Calculation of volume per atom, density and formation energy for crystals of three elements

The table lists the volume per atom, density and formation energy of 8 crystals of three elements, as calculated with rev-vdW-DF2 in VASP 6.6.1. The values of mean atomic mass were obtained from the formula, not from the calculations.

| crystal | structure | volume per atom (Å³) | density (g/cm³) | mean atomic mass (u) | formation energy (eV/atom) |
|---|---|---|---|---|---|
| MgZnBr4 | P2/m | 26.0 | 4.363 | 68.2 | -1.4127 |
| CrFeCl4 | Cm | 21.0 | 3.286 | 41.6 | -0.9205 |
| LuAuGe | P6_3mc | 20.0 | 12.285 | 148.2 | -0.7687 |
| Cu7GeO8 | Cm | 11.1 | 6.051 | 40.3 | -0.6571 |
| CrMoSe4 | P-6m2 | 19.7 | 6.523 | 77.3 | -0.5781 |
| ZrWTe4 | P-6m2 | 27.6 | 7.872 | 130.9 | -0.3694 |
| Ta3NbAl12 | Im-3m | 15.9 | 6.282 | 60.0 | -0.1780 |
| ZrSiC2 | P6_3mc | 13.3 | 4.467 | 35.8 | -0.0164 |

Where the mean atomic mass is higher, the density is mostly higher too. This tendency is not followed by MgZnBr4 and Cu7GeO8. Although MgZnBr4 has the higher mean atomic mass (68.2 u, compared with 40.3 u for Cu7GeO8), its density of 4.363 g/cm³ is lower than the 6.051 g/cm³ of Cu7GeO8.

That MgZnBr4 is less dense than Cu7GeO8 despite its heavier atoms follows from the space they occupy. The volume per atom is 26.0 Å³ in MgZnBr4 and 11.1 Å³ in Cu7GeO8, and since density is mean atomic mass over volume per atom, the larger volume of MgZnBr4 decides the comparison. The lowest density was calculated for CrFeCl4 and the highest for LuAuGe, with values of 3.286 g/cm³ and 12.285 g/cm³ respectively.